Crystals that contain caesium and their calculated effective electron mass and band gap

Calculations with PBE in SIESTA yielded the effective electron mass and band gap of 7 crystals that contain caesium, which are listed below. All structures used here were relaxed beforehand with r2SCAN. The mean atomic mass was obtained from the formula and not from the calculations.

| crystal | structure | mean atomic mass (u) | electron mass (mₑ) | band gap (eV) |
|---|---|---|---|---|
| Cs2CO3 | P6_3/mcm | 54 | 0.62 | 3.531 |
| CsCa4AsO3 | P-6m2 | 46 | 0.37 | 1.590 |
| Cs2CdPbBr6 | P4/mmm | 106 | 0.31 | 0.788 |
| Cs4PdPtC4 | P-3m1 | 88 | 0.42 | 1.563 |
| Cs2PtC2 | P-3m1 | 97 | 0.34 | 1.288 |
| CsLuC2O6 | C2/c | 43 | 1.01 | 4.280 |
| CsKPtC2 | P2/c | 78 | 0.35 | 1.193 |

Among the crystals considered, CsLuC2O6 has the largest effective electron mass (1.01 mₑ) and Cs2CdPbBr6 the smallest (0.31 mₑ). The effective electron mass tends to be larger where the band gap is larger, although the trend is not strict. One departure from the trend involves CsCa4AsO3 and Cs4PdPtC4: CsCa4AsO3 has the larger band gap of the two (1.590 eV versus 1.563 eV) but the smaller effective electron mass (0.37 mₑ versus 0.42 mₑ). Those 3 crystals that contain oxygen show a mean effective electron mass of 0.67 mₑ, whereas the others show 0.35 mₑ.